Point defects in crystals that contain yttrium compared by maximum shift of a host atom, outward shift of the neighbours and defect formation energy

Listed below are maximum shift of a host atom, outward shift of the neighbours and defect formation energy of 8 point defects in crystals that contain yttrium. Every value was calculated with MACE-MPA-0 using MACE.

| crystal | crystal structure | defect | max. shift of a host atom (Å) | mean outward shift of neighbours (Å) | defect formation energy (eV) |
|---|---|---|---|---|---|
| LaYO3 | Cm | O vacancy (site 1 of 3), +4.5% biaxial strain in the (10-10) plane, cell of 29 atoms | 0.65 | 0.18 | 5.790 |
| Cs2LiYCl6 | Fm-3m | Cl vacancy, cell of 29 atoms | 0.29 | 0.15 | 3.594 |
| YSc3Al2N6 | P3m1 | Y vacancy, cell of 47 atoms | 0.10 | 0.09 | 5.421 |
| Y3InC | Pm-3m | Y-on-In antisite, cell of 35 atoms | 0.07 | 0.06 | 3.345 |
| YIn2N3 | P-3m1 | N vacancy (next to 6 In), cell of 23 atoms | 0.06 | 0.02 | 0.815 |
| Y3Ti3Al2C2 | P4mm | Al vacancy (8-fold site), cell of 29 atoms | 0.42 | -0.03 | 2.185 |
| YB6 | Pm-3m | B vacancy, cell of 27 atoms | 0.10 | -0.05 | 1.900 |
| YMgBiSb | P4/nmm | Mg vacancy, cell of 31 atoms | 0.17 | -0.09 | -0.055 |

The outward shift of the neighbours is largest for the O vacancy in LaYO3 (0.18 Å) and smallest for the Mg vacancy in YMgBiSb (-0.09 Å). Crystals with a higher defect formation energy mostly have a larger outward shift of the neighbours as well, though not without exceptions. Compare the Y vacancy in YSc3Al2N6 with the Cl vacancy in Cs2LiYCl6: the Y vacancy in YSc3Al2N6 has the higher defect formation energy, 5.421 eV against 3.594 eV, and still its outward shift of the neighbours (0.09 Å) is smaller than that of the Cl vacancy in Cs2LiYCl6 (0.15 Å).

Here every defect is neutral, and atoms are taken from or added to the pure elements.